Each row is one of 11 crystals that contain cadmium, with its elastic constant C33, elastic constant C11 and Young's modulus as calculated with PBE in VASP 6.6.1.

```
crystal              C33 (GPa)  C11 (GPa)  Young's modulus (GPa)
Zn2CdO3 (P3m1)           202.6      155.9                     81
CdAg (WC type)           128.4       87.1                     59
ZnCd2S3 (P3m1)           105.8       86.7                     54
Zn6BeCdS8 (P-42m)         98.5       96.2                     84
MgZnCd2S4 (I-4)           73.9       74.4                     56
Cd4TeSe2S (P3m1)          71.8       62.9                     38
Cd2HgSe2S (I-4m2)         57.4       72.0                     40
Cs2CdCl2F2 (I4/mmm)       55.1       32.6                     21
Li2CdSiSe4 (I-4)          46.2       46.4                     38
Ga2CdTe4 (I-4)            40.0       37.7                     38
CdCl2 (I-42d)             10.4        5.6                      5
```

Most of the time, the crystal with the higher elastic constant C11 is also the one with the higher Young's modulus. Take Zn2CdO3 and Zn6BeCdS8, though. The elastic constant C11 of Zn2CdO3 is higher, 155.9 GPa to 96.2 GPa, but its Young's modulus, at 81 GPa, is lower than the 84 GPa of Zn6BeCdS8. Here's one grouping: 4 crystals that contain zinc, with a mean Young's modulus of 69 GPa, and the others, with a mean of 34 GPa. Of all the crystals here, Zn6BeCdS8 gives the highest Young's modulus, 84 GPa, and CdCl2 the lowest Young's modulus, 5 GPa.